# Results for crystals of space group Cm that contain oxygen: Young's modulus, volume per atom and transverse speed of sound

For 10 crystals of space group Cm that contain oxygen, the Young's modulus, volume per atom and transverse speed of sound were calculated with PBEsol using the unnamed plane-wave code, and the table gives the results.

| crystal | Young's modulus (GPa) | volume per atom (Å³) | transverse speed of sound (km/s) |
|---|---|---|---|
| NbAl2SbO8 | 199 | 11.808 | 4.03 |
| TaNbAl2O8 | 210 | 11.763 | 3.86 |
| TaAl2SbO8 | 204 | 11.823 | 3.71 |
| Sc2TiSnO7 | 117 | 13.664 | 3.26 |
| WSnO5 | 163 | 12.740 | 2.97 |
| MgZn4S2O3 | 96 | 14.460 | 2.79 |
| LuY2ScO6 | 96 | 13.860 | 2.42 |
| CaMg2ZnCd2O6 | 76 | 14.004 | 2.42 |
| MgZn3Cd2O6 | 82 | 13.103 | 2.28 |
| La4C4SO3 | 40 | 18.447 | 1.67 |

At 18.447 Å³, the volume per atom of La4C4SO3 is the largest in the set, and at 11.763 Å³, that of TaNbAl2O8 is the smallest. Crystals with a larger volume per atom mostly have a lower Young's modulus. The tendency fails for MgZn4S2O3 and MgZn3Cd2O6. Although MgZn4S2O3 has the larger volume per atom, 14.460 Å³ against 13.103 Å³, its Young's modulus of 96 GPa is higher than the 82 GPa of MgZn3Cd2O6. Averaged over the 3 crystals that contain aluminium, the volume per atom is 11.798 Å³, against 14.325 Å³ for the rest.